The table below lists the volume per atom and density of 16 crystals that contain sulfur, calculated with PBE in VASP. The mean atomic mass is derived from the formula alone and does not come from the calculations.

```
crystal              mean atomic mass (u)  volume per atom (Å³)  density (g/cm³)
Hf7S (P-6m2)                       160.19                 21.15            12.58
IrS (zinc blende)                  112.14                 18.40            10.12
GaHgS (P4/mmm)                     100.79                 24.19             6.92
TlAgS2 (P-4m2)                      94.09                 26.42             5.91
Sb2S (antifluorite)                 91.86                 26.37             5.78
FeS2 (Pnnm)                         39.99                 13.57             4.89
BiS4 (P-43m)                        67.44                 23.52             4.76
In2SiS (Pbam)                       72.45                 27.00             4.46
SbS3 (Im-3m)                        54.48                 20.83             4.34
Zr2SeS2 (P6/mmm)                    65.11                 25.60             4.22
Zr3HfS8 (P2/m)                      59.05                 26.43             3.71
Mg3Zn7S10 (P1)                      42.56                 21.04             3.36
Ga2PdS3 (P6/mmm)                    57.01                 29.60             3.20
Mg5ZnS6 (P1)                        31.61                 17.72             2.96
Mg2ZnS3 (P4/mmm)                    35.03                 22.31             2.61
SiS4 (I4_1/amd)                     31.27                 21.40             2.43
```

The density ranges from 2.43 g/cm³ for SiS4 to 12.58 g/cm³ for Hf7S. In most cases, a crystal with a higher mean atomic mass also has a higher density.

Zr2SeS2 and FeS2 run against this tendency. Zr2SeS2 has the higher mean atomic mass of the two (65.11 u against 39.99 u), yet its density is lower (4.22 g/cm³ against 4.89 g/cm³). The lower density of Zr2SeS2 despite its heavier atoms is explained by its volume per atom, which is 25.60 Å³, compared with 13.57 Å³ for FeS2. The mean density is 2.98 g/cm³ among the 3 crystals that contain zinc and 5.64 g/cm³ among those that do not.